Let us work through a set of 18 crystals that contain gallium. Their density and volume per atom were calculated with GPAW at the PBEsol level and are listed below. The mean atomic mass is not a result of the calculations. It follows directly from the chemical formula.

| crystal | density (g/cm³) | mean atomic mass (u) | volume per atom (Å³) |
|---|---|---|---|
| MnGaRh2 (Heusler) | 10.22 | 82.62 | 13.4 |
| Ga2Ru (Fddd) | 9.54 | 80.17 | 14.0 |
| GaMo2C (P6_3/mmc) | 8.73 | 68.41 | 13.0 |
| Al3Ga3Au2 (P-4m2) | 8.46 | 85.51 | 16.8 |
| Al4GaTl3 (R-3m) | 7.65 | 98.85 | 21.4 |
| AlGa7Ag4 (Amm2) | 6.94 | 78.88 | 18.9 |
| LaTiGa4 (P6/mmm) | 6.80 | 77.61 | 18.9 |
| Sc4ZnGa2Ru (R-3m) | 5.78 | 60.72 | 17.4 |
| GaIn4SbAs4 (Imm2) | 5.61 | 95.05 | 28.1 |
| GaB2As3 (Cmc2_1) | 5.39 | 52.68 | 16.2 |
| NaLiGa2Te4 (I-42m) | 4.48 | 84.97 | 31.5 |
| Ga2InP3 (P6_3mc) | 4.34 | 57.86 | 22.1 |
| Al3GaSbAs3 (R3m) | 4.23 | 62.15 | 24.4 |
| Rb2KGaF6 (Fm-3m) | 3.82 | 39.37 | 17.1 |
| Mg4GaSb (R-3m) | 3.33 | 48.12 | 24.0 |
| Mg6GaCu (Amm2) | 2.99 | 34.89 | 19.4 |
| Ca4GaSb (R-3m) | 2.98 | 58.63 | 32.7 |
| Cs2KGaCl6 (F-43m) | 2.92 | 58.73 | 33.5 |

Now compare density with volume per atom. On the whole, the crystals with a higher density are the ones whose volume per atom is smaller. An exception appears with Al4GaTl3 and GaB2As3. Although Al4GaTl3 has the higher density (7.65 g/cm³ against 5.39 g/cm³), its volume per atom of 21.4 Å³ is larger than the 16.2 Å³ of GaB2As3. The reason Al4GaTl3 is denser than GaB2As3, even with more volume per atom, is the mean atomic mass, 98.85 u for Al4GaTl3 against 52.68 u for GaB2As3. Likewise, compare GaIn4SbAs4 with Rb2KGaF6. Although GaIn4SbAs4 has the higher density of the two (5.61 g/cm³ against 3.82 g/cm³), its volume per atom is larger (28.1 Å³ against 17.1 Å³). GaIn4SbAs4 takes up more room per atom than Rb2KGaF6, yet it is denser. Its atoms are simply heavier on average, 95.05 u compared with 39.37 u. Reading down the volume per atom column, Cs2KGaCl6 has the largest value at 33.5 Å³, and GaMo2C has the smallest at 13.0 Å³. Among the crystals, 4 contain antimony. Their volume per atom averages 27.3 Å³, and that of the other crystals averages 19.5 Å³.